### A table of density, elastic constant C44, elastic constant C33 and maximum zone-centre phonon frequency without LO shift for crystals that contain lead

We calculated the density, elastic constant C44, elastic constant C33 and maximum zone-centre phonon frequency without LO shift of 12 crystals that contain lead with PET-OMat-S, using UPET 0.3.1, and collected the results in the table below.

```
crystal,density (g/cm³),C44 (GPa),C33 (GPa),"max. phonon at Γ, no LO shift (cm⁻¹)"
Si4Ge5Pb (R3m),4.75,30.5,99.57,385.85
GaPb6Bi (R-3m),10.17,3.6,33.82,62.78
Pb2TeSe (R-3m),7.90,32.0,57.47,119.44
Pb2SeS (P3m1),6.19,10.7,49.31,150.84
Ge2Pb3Te5 (R-3m),7.31,37.8,64.04,155.34
Ge3SnPb2 (I-4m2),6.44,29.1,58.05,198.61
Al4Pb (R-3m),5.06,1.3,71.06,316.41
Si5PbC6 (P3m1),4.97,107.0,433.51,918.28
Li6CoPb2 (P-62m),5.07,4.2,148.35,339.53
AlPbAsSe (P4/mmm),6.57,18.9,122.05,179.64
ZnPb2Te2Se (P-3m1),7.62,8.8,67.34,143.62
Y2MnIrPb2 (P-4m2),9.78,18.6,134.56,201.83
```

The density mostly goes down as the maximum zone-centre phonon frequency without LO shift goes up. Y2MnIrPb2 and Pb2SeS run the other way. The maximum zone-centre phonon frequency without LO shift of Y2MnIrPb2, at 201.83 cm⁻¹, is higher than the 150.84 cm⁻¹ of Pb2SeS, yet the density of Y2MnIrPb2 is higher, at 9.78 g/cm³ against 6.19 g/cm³.